Table of ionisation energy and band gap: films that contain indium

Here are the ionisation energy and band gap of 19 films that contain indium. None of these values is taken from experiment: each comes from my own r2SCAN calculation in the unnamed plane-wave code. The geometries come from a prior relaxation with PBEsol.

| crystal | crystal structure | film | ionisation energy (eV) | band gap (eV) |
|---|---|---|---|---|
| GaIn3N4(11-20) | R3m | 3.4 Å | 5.66 | 1.521 |
| In2AgAuO4(11-20) | P-6m2 | 6.6 Å | 4.68 | 0.155 |
| In2AsN(11-20) | R3m | 3.9 Å | 5.45 | 1.624 |
| In2SbAs(11-20) | R3m | 8.9 Å | 4.95 | 1.048 |
| In2CuAgS4(100) | I-4 | 8.4 Å | 5.18 | 1.006 |
| AlGa4InAs2P4(010) | Cm | 5.9 Å | 5.47 | 0.377 |
| Sc2GaInN4(010) | P2_1/m | 7.9 Å | 4.10 | 0.964 |
| AlInSbP(11-20) | R3m | 8.4 Å | 5.14 | 1.139 |
| ScZnInO4(11-20) | R3m | 8.5 Å | 5.57 | 2.394 |
| AlGa2InO6(100) | – | 13 Å, Al at the surface | 6.85 | 2.649 |
| Ga4InAs5(11-20) | R3m | 8.1 Å | 5.19 | 1.285 |
| AlGa3In2N6(10-10) | P31m | 4.9 Å | 5.30 | 1.085 |
| AlInAs2(11-20) | R3m | 8.3 Å | 5.44 | 1.484 |
| Al2GaInP4(11-20) | R3m | 7.9 Å | 5.81 | 1.655 |
| YScInN3(11-20) | P3m1 | 5.0 Å | 3.63 | 0.735 |
| InCuSe2(11-20) | R3m | 8.2 Å | 4.91 | 0.533 |
| InAgSe2(100) | P4/nmm | 7.9 Å | 4.85 | 0.183 |
| In2Ag3BiO6(010) | C2/m | 15.3 Å | 5.12 | 1.788 |
| GaIn2As3(11-20) | P3m1 | 6.3 Å | 5.16 | 0.602 |

Among these crystals, the ionisation energy of AlGa2InO6(100) is highest, at 6.85 eV, while that of YScInN3(11-20) is lowest, at 3.63 eV. In most cases, the crystal with the higher ionisation energy also has the larger band gap. The tendency does not hold for AlGa4InAs2P4(010) and In2Ag3BiO6(010): although the ionisation energy of AlGa4InAs2P4(010) (5.47 eV) is higher than that of In2Ag3BiO6(010) (5.12 eV), the band gap of AlGa4InAs2P4(010) (0.377 eV) is smaller than that of In2Ag3BiO6(010) (1.788 eV). Although In2AsN(11-20) and AlGa4InAs2P4(010) have nearly equal ionisation energies, 5.45 eV and 5.47 eV, their band gaps of 1.624 eV and 0.377 eV are clearly different. Averaged over the 3 crystals that contain scandium, the ionisation energy is 4.43 eV. The remaining crystals average 5.32 eV.